**Crystals of space group F-43m, computed elastic constant C11, Debye temperature and volume per atom**

For 7 crystals of space group F-43m, the elastic constant C11, Debye temperature and volume per atom were calculated with PBEsol using SIESTA 5.4.2. The results are collected in the following table. The mean atomic mass is not a product of the calculations. It is fixed by the chemical formula.

```
crystal,C11 (GPa),elastic Debye temperature (K),volume per atom (Å³),mean atomic mass (u)
TiAlFeCo,399,668,11.87,47.4
Zn4WO7,189,357,12.99,46.4
Zn4TeO7,154,346,13.42,41.8
Li2AlPd,91,379,13.95,36.8
LiInPtSn,110,190,17.96,108.9
KMg2Ga,33,229,25.65,39.4
KGaIn2,38,84,25.94,84.6
```

The highest Debye temperature in the table belongs to TiAlFeCo, at 668 K. The lowest belongs to KGaIn2, at 84 K. In most cases, a crystal with a higher Debye temperature has a smaller volume per atom. Li2AlPd and Zn4WO7 run against this tendency. Li2AlPd has the higher Debye temperature of the two (379 K against 357 K), yet its volume per atom is larger (13.95 Å³ against 12.99 Å³).